We calculated the lattice parameter c and lattice parameter b of 12 crystals of space group C2/m that contain bismuth with PBEsol, running the calculations in CP2K. The table gathers the results.

```
crystal     c (Å)   b (Å)
Bi4AsIO4     8.20  3.9575
Bi3Sb4I3     7.58  4.1090
In2Ni3Bi2    5.40  4.1978
In2Pd3Bi2    5.61  4.4263
Tl2BiSbTe4   7.81  4.5047
K2BiSbTe4    7.81  4.5177
NaTi2BiO6    5.69  5.4086
TiRuBi2O6    7.80  5.5475
Ca2TaBiO6    5.78  5.8407
TaPb2BiO6    6.15  5.9053
Sr2TaBiO6    5.99  5.9153
Ba2TaBiO6    6.13  6.0482
```

Of all the crystals listed, Bi4AsIO4 has the largest lattice parameter c and In2Ni3Bi2 the smallest lattice parameter c, with 8.20 Å and 5.40 Å. Plotting lattice parameter c against lattice parameter b for these crystals would give no clear trend. Group the crystals by whether they contain antimony. The 3 that do have a mean lattice parameter c of 7.73 Å, the others one of 6.31 Å.